**Density and longitudinal speed of sound of crystals that contain vanadium**

For 6 crystals that contain vanadium, density and longitudinal speed of sound were computed. The method was PBEsol, and the program was Quantum ESPRESSO. The table shows the results.

| crystal | density (g/cm³) | longitudinal speed of sound (km/s) |
|---|---|---|
| Ta2VB6 (R-3m) | 10.188 | 7.72 |
| VAl (Cmmm) | 4.682 | 7.53 |
| VRu (CsCl type) | 9.640 | 6.41 |
| VMo (CsCl type) | 8.734 | 6.31 |
| VRe (CsCl type) | 14.520 | 5.92 |
| NbV3 (Fm-3m) | 7.229 | 5.60 |

The density varies without clear relation to the longitudinal speed of sound. VRe has the highest density in the table, 14.520 g/cm³. The lowest density belongs to VAl, with 4.682 g/cm³.